## Density of states near the Fermi level and volume per atom of crystals of space group C2/m

Each row is one of 14 crystals of space group C2/m. The columns give the density of states near the Fermi level and volume per atom. These were calculated in GPAW 26.7.0 with PBEsol.

\begin{tabular}{lrr}
\hline
crystal & DOS within 0.2 eV of the Fermi level (states/eV per atom) & volume per atom (Å³) \\
\hline
BiAs6 & 0.458 & 21.382 \\
W4Mo3 & 0.537 & 15.536 \\
Ti5C2N3 & 0.338 & 9.561 \\
Li3Mg2Bi2 & 0.293 & 22.747 \\
CoGe & 0.564 & 12.893 \\
NbAl6W & 0.418 & 15.295 \\
In2Sn & 0.502 & 25.655 \\
ZrVCo4Si4 & 0.593 & 12.699 \\
WAs2 & 0.390 & 16.725 \\
Ga4Ni3 & 0.462 & 14.144 \\
TiMo2S4 & 0.655 & 15.887 \\
KBaFe4As4 & 0.793 & 18.995 \\
Ge4C & 0.073 & 18.048 \\
Ta6O & 0.525 & 16.029 \\
\hline
\end{tabular}

Knowing the density of states near the Fermi level does not help to predict the volume per atom in this set. The volume per atom ranges from 9.561 Å³ for Ti5C2N3 to 25.655 Å³ for In2Sn. Compare BiAs6 (density of states near the Fermi level 0.458 states/eV per atom) with Ga4Ni3 (density of states near the Fermi level 0.462 states/eV per atom). The density of states near the Fermi level is nearly the same. The volume per atom is not: 21.382 Å³ against 14.144 Å³.